**Table of formation energy, volume per atom and density for crystals that contain tin**

The 10 crystals that contain tin in the table are listed with their formation energy, volume per atom and density. These were obtained from calculations with PBEsol in VASP 6.6.1. The mean atomic mass is not a calculated result. It follows from the formula.

| crystal | structure | formation energy (eV/atom) | mean atomic mass (u) | volume per atom (Å³) | density (g/cm³) |
|---|---|---|---|---|---|
| Si14GeSn | P-4m2 | 0.0457 | 37 | 21.02 | 2.9 |
| MgSnSeC | Amm2 | 0.1353 | 58 | 20.90 | 4.6 |
| Au2PdSn2Sb | P-4m2 | -0.0668 | 143 | 22.69 | 10.5 |
| BaSr3Sn4O12 | Im-3m | -2.3063 | 53 | 13.60 | 6.5 |
| SiSn3C4 | P3m1 | 0.7632 | 54 | 14.39 | 6.2 |
| Ag2PdSn | F-43m | -0.2014 | 110 | 17.16 | 10.7 |
| HfGe2SnO8 | I-4m2 | -2.1824 | 48 | 11.53 | 6.8 |
| HfSnS4 | R-3m | -0.7126 | 71 | 21.19 | 5.6 |
| InPtSn | P-4m2 | -0.5039 | 143 | 21.90 | 10.8 |
| AuSn2Pb2 | Ccc2 | -0.0669 | 170 | 26.64 | 10.6 |

In most cases, a crystal whose mean atomic mass is higher also has a larger volume per atom. Compare SiSn3C4 with Si14GeSn: the mean atomic mass is 54 u and 37 u, so SiSn3C4 has the higher mean atomic mass. The volume per atom of SiSn3C4 (14.39 Å³) is nevertheless smaller than that of Si14GeSn (21.02 Å³). The largest volume per atom belongs to AuSn2Pb2 (26.64 Å³), the smallest volume per atom to HfGe2SnO8 (11.53 Å³).